Band gap and mean nearest-neighbour distance in a set of crystals that contain oxygen

All values in the table are calculated results: the band gap and mean nearest-neighbour distance of 13 crystals that contain oxygen, obtained with PW91+U in VASP.

```json
[
  {"crystal": "SiGeO4", "structure": "Cmmm", "band gap (eV)": 2.732, "mean nearest-neighbour distance (Å)": 1.823},
  {"crystal": "TiSiO4", "structure": "Cmmm", "band gap (eV)": 1.457, "mean nearest-neighbour distance (Å)": 1.841},
  {"crystal": "SnSiO4", "structure": "Cmmm", "band gap (eV)": 1.833, "mean nearest-neighbour distance (Å)": 1.853},
  {"crystal": "ZnCdSn2O6", "structure": "R3", "band gap (eV)": 1.257, "mean nearest-neighbour distance (Å)": 2.069},
  {"crystal": "CaCuO2", "structure": "P4/mmm", "band gap (eV)": 0.000, "mean nearest-neighbour distance (Å)": 2.075},
  {"crystal": "Ta2Hg2O7", "structure": "Fd-3m", "band gap (eV)": 0.526, "mean nearest-neighbour distance (Å)": 2.075},
  {"crystal": "SrZnSn2O6", "structure": "R3", "band gap (eV)": 1.717, "mean nearest-neighbour distance (Å)": 2.090},
  {"crystal": "BaTiO3", "structure": "cubic perovskite", "band gap (eV)": 1.989, "mean nearest-neighbour distance (Å)": 2.194},
  {"crystal": "BaMoO3", "structure": "cubic perovskite", "band gap (eV)": 0.000, "mean nearest-neighbour distance (Å)": 2.206},
  {"crystal": "LaTiSO2", "structure": "P4/mmm", "band gap (eV)": 0.000, "mean nearest-neighbour distance (Å)": 2.259},
  {"crystal": "CaCdO2", "structure": "P4/mmm", "band gap (eV)": 0.000, "mean nearest-neighbour distance (Å)": 2.290},
  {"crystal": "LaTiSeO2", "structure": "P4/mmm", "band gap (eV)": 0.000, "mean nearest-neighbour distance (Å)": 2.308},
  {"crystal": "LaTiTeO2", "structure": "P4/mmm", "band gap (eV)": 0.000, "mean nearest-neighbour distance (Å)": 2.408}
]
```

When we compare the mean nearest-neighbour distance with the band gap, we see that a larger mean nearest-neighbour distance usually comes with a smaller band gap. BaTiO3 and ZnCdSn2O6 depart from this pattern. The mean nearest-neighbour distance is larger for BaTiO3 (2.194 Å) than for ZnCdSn2O6 (2.069 Å), yet the band gap of BaTiO3, at 1.989 eV, is larger than the 1.257 eV found for ZnCdSn2O6.